## Calculated work function and mean nearest-neighbour distance for films with (001) faces

The table below lists the work function and mean nearest-neighbour distance of 15 films with (001) faces, all calculated with PBEsol in VASP.

| crystal | crystal structure | film | work function (eV) | mean nearest-neighbour distance (Å) |
|---|---|---|---|---|
| Ta2C(001) | Pbcn | 5.4 Å | 3.9 | 2.08 |
| TiGaN2(001) | – | 8 Å, Ti at the surface | 2.4 | 2.10 |
| Fe(001) | fcc | 3.6 Å | 4.8 | 2.41 |
| Si(001) | I4_1/amd | 4.6 Å | 3.9 | 2.41 |
| TiNiGe(001) | Pnma | 10.6 Å | 4.0 | 2.42 |
| VNiPt(001) | C2/c | 4.3 Å | 5.0 | 2.43 |
| AlCo2Ru2(001) | – | 7 Å, Co at the surface | 4.5 | 2.51 |
| Al3Ru2(001) | I4/mmm | 21.4 Å | 3.3 | 2.52 |
| Ta2WSi6(001) | C222 | 19.6 Å | 4.1 | 2.55 |
| GaAu(001) | Pnma | 9.4 Å | 4.3 | 2.61 |
| Li2AgSn2(001) | – | 10 Å, Li at the surface | 4.0 | 2.72 |
| Ti(001) | fcc | 6.1 Å | 4.1 | 2.76 |
| LiMgAg(001) | – | 10 Å, Li at the surface | 2.7 | 2.78 |
| GaInBi2(001) | P-4m2 | 19.2 Å | 4.3 | 3.00 |
| LaSb(001) | rock salt | 19.4 Å | 4.0 | 3.19 |

If you compare the mean nearest-neighbour distance column with the work function column, there is no clear pattern between them in this set.